The table below lists basal-plane product of resistivity and mean free path, c-axis phonon-limited resistivity at 300 K and Drude plasma energy for 12 crystals of two elements, all calculated with PBEsol in the unnamed plane-wave code.

```
crystal           basal-plane product of resistivity and mean free path (×10⁻¹⁶ Ω m²)  c-axis phonon-limited resistivity at 300 K (μΩ cm)  Drude plasma energy (eV)
Zr2S (P6_3/mmc)                                                                 28.70                                               36.50                       2.7
Ag2F (CdI2 type)                                                                16.98                                               55.22                       4.7
Hf2Al (I4/mcm)                                                                  16.47                                               36.06                       3.7
In3Pd2 (P-3m1)                                                                  13.03                                               12.43                       5.7
In3Ni2 (P-3m1)                                                                  12.59                                                9.45                       5.2
Cu4Mo (I4/m)                                                                    12.40                                               35.59                       3.2
NbNi3 (I4/mmm)                                                                  11.59                                               16.95                       4.2
CoRu2 (P-62m)                                                                   10.32                                               17.80                       4.6
Al2Ir (P4/mmm)                                                                  10.29                                               15.73                       6.7
In2Pt (I4/mcm)                                                                  10.25                                               17.44                       6.6
Al4Cu (I4/mmm)                                                                   6.64                                                5.82                       9.3
Ru5Mo (P-6m2)                                                                    5.40                                               14.97                       7.2
```

- Of all the crystals listed, Ag2F has the highest c-axis phonon-limited resistivity at 300 K (55.22 μΩ cm) and Al4Cu the lowest (5.82 μΩ cm).
- Sorting by Drude plasma energy mostly sorts by c-axis phonon-limited resistivity at 300 K in reverse: crystals with a higher Drude plasma energy generally show a lower c-axis phonon-limited resistivity at 300 K.
- Ag2F and Cu4Mo are a case where it does not hold. Ag2F has 4.7 eV for Drude plasma energy and Cu4Mo has 3.2 eV, yet the c-axis phonon-limited resistivity at 300 K of Ag2F is higher, at 55.22 μΩ cm against 35.59 μΩ cm.
- If we split the table, the 3 crystals that contain indium come to 13.11 μΩ cm on average for c-axis phonon-limited resistivity at 300 K, and the remaining ones to 26.07 μΩ cm.